We used MACE 0.3.16 with MACE-MPA-0 to calculate the Poisson's ratio, formation energy and bulk modulus of 11 crystals that contain yttrium. The table shows the values. Mean atomic masses are taken from the formulas, not from the calculations.

| crystal | structure | Poisson's ratio | mean atomic mass (u) | formation energy (eV/atom) | bulk modulus (GPa) |
|---|---|---|---|---|---|
| LiYCu4 | F-43m | 0.31 | 58.3 | −0.1862 | 73 |
| YZn2 | cubic Laves | 0.26 | 73.2 | −0.3518 | 64 |
| YAl2 | cubic Laves | 0.19 | 47.6 | −0.5322 | 71 |
| YGa3 | Cu3Au type | 0.23 | 74.5 | −0.5475 | 63 |
| Cs2Y2Hg2Se5S | Amm2 | 0.25 | 106.0 | −1.2517 | 24 |
| Y3Sb2P | Immm | 0.24 | 90.2 | −1.2836 | 67 |
| Y4SbClO4 | P2/m | 0.29 | 57.7 | −2.9741 | 73 |
| YScNb2O8 | P2 | 0.38 | 37.3 | −3.2069 | 122 |
| La2YScO6 | Pm | 0.30 | 50.8 | −3.5915 | 79 |
| LuY3O6 | Cm | 0.37 | 53.8 | −3.6724 | 148 |
| Y2O3 | Ia-3 | 0.30 | 45.2 | −3.7132 | 137 |

The bulk modulus and the Poisson's ratio tend to rise together. For YAl2 and Cs2Y2Hg2Se5S the order is not as expected. YAl2 has a higher bulk modulus (71 GPa against 24 GPa) and a lower Poisson's ratio (0.19 against 0.25). YScNb2O8 has the highest Poisson's ratio, at 0.38, and YAl2 the lowest, at 0.19.